Shear modulus and volume per atom for a set of crystals of three elements

The entries in the table are the shear modulus and volume per atom of 12 crystals of three elements, computed with MACE-MPA-0 in MACE.

| crystal | shear modulus (GPa) | volume per atom (Å³) |
|---|---|---|
| Sr2HgBi2 (Ibam) | 8.89 | 36.75 |
| CuAg2Sn3 (P6_3/mmc) | 10.75 | 22.49 |
| AlPO4 (I-4) | 23.53 | 16.38 |
| Ag3Pd3Sn2 (P-6m2) | 26.94 | 17.82 |
| LaGa2Pd (Cmmm) | 32.02 | 21.70 |
| CrCoSn2 (P2/m) | 51.16 | 18.16 |
| MnFe4Pd5 (P2/m) | 67.91 | 14.23 |
| CoNi4Cu (Cm) | 82.31 | 11.06 |
| IrRuO4 (P-42_1m) | 82.46 | 11.03 |
| MnAlFe2 (Heusler) | 87.00 | 11.63 |
| Hf3NbO8 (P4/mmm) | 101.95 | 10.82 |
| TiVB2 (P4/mmm) | 143.29 | 10.66 |

On the whole, the shear modulus is lower where the volume per atom is larger. LaGa2Pd and AlPO4 show that the rule can fail. The volume per atom is larger for LaGa2Pd (21.70 Å³) than for AlPO4 (16.38 Å³), whereas the shear modulus is higher for LaGa2Pd (32.02 GPa) than for AlPO4 (23.53 GPa). The 3 crystals that contain tin have a mean shear modulus of 29.62 GPa, compared with 69.93 GPa for the rest. The shear modulus ranges from 8.89 GPa for Sr2HgBi2 to 143.29 GPa for TiVB2.